## Point defects in crystals that contain cadmium: maximum gap near the Fermi level and maximum atomic spin moment

This table summarises the maximum gap near the Fermi level and maximum atomic spin moment of 10 point defects in crystals that contain cadmium. The values are not measured but were calculated with PBE in GPAW 26.7.0. These calculations start from structures that had already been relaxed with PBEsol.

```
crystal      crystal structure                                                                  defect  max. gap near the Fermi level (eV)  max. spin moment of an atom (μB)
MgCdTe2                    R3m                      14.3% V, +0.75% biaxial strain in the (0001) plane                                0.74                               2.4
CdSnF6                     R-3  Sn vacancy, +1.2% biaxial strain in the (0001) plane, cell of 31 atoms                                1.94                               0.7
CdSnO3                    C2/m                                            Sn vacancy, cell of 29 atoms                                0.51                               0.6
Na2Cd3S4                 P-43m                                              Pt-doped, cell of 36 atoms                                0.47                               0.5
YCd2BiBr2O4                 Pm                                                                   25% S                                2.49                               0.3
CdI2                         –                                                         14.3% Al, sheet                                1.99                               0.2
Ga2CdO4                 spinel                                                                 12.5% N                                0.79                               0.2
ZnCdSnO4                  Imma                                     Cd-on-Sn antisite, cell of 28 atoms                                0.67                               0.2
HgCdTe2                    R3m                                            Hg vacancy, cell of 27 atoms                                0.25                               0.0
Zn3CdTe4                  P3m1                              Zn vacancy (site 2 of 3), cell of 31 atoms                                1.12                               0.0
```

Within this set, the largest maximum gap near the Fermi level belongs to YCd2BiBr2O4 with 25% S (2.49 eV), while the smallest maximum gap near the Fermi level is found for the Hg vacancy in HgCdTe2 (0.25 eV). The maximum atomic spin moment and the maximum gap near the Fermi level show no discernible correlation here.